The table below lists Fermi velocity and maximum atomic spin moment for 12 crystals of space group P3m1, calculated with PBEsol in SIESTA. All structures had first been relaxed using PBE.

| crystal | mean Fermi velocity (×10⁵ m/s) | max. spin moment of an atom (μB) |
|---|---|---|
| FeNiPt | 3.964 | 2.841 |
| MnNiTeSe | 3.860 | 3.890 |
| NbCrN2 | 3.365 | 1.710 |
| TiMnSbAs | 3.202 | 3.114 |
| CoNiCu | 2.955 | 1.646 |
| AlCoAg | 2.954 | 1.145 |
| CoNiPd | 2.906 | 1.840 |
| CoNiRu | 2.890 | 1.507 |
| FeNi2Pt | 2.529 | 2.769 |
| FeCoNi | 2.459 | 2.514 |
| FeCuSeO | 2.251 | 3.614 |
| FeNi2Rh | 2.073 | 2.686 |

- Of all entries, MnNiTeSe shows the largest maximum atomic spin moment (3.890 μB) and AlCoAg the smallest (1.145 μB).
- In this table I see no clear relation between maximum atomic spin moment and Fermi velocity.
- The mean maximum atomic spin moment is 1.730 μB for the 5 crystals that contain cobalt and 2.946 μB for the rest.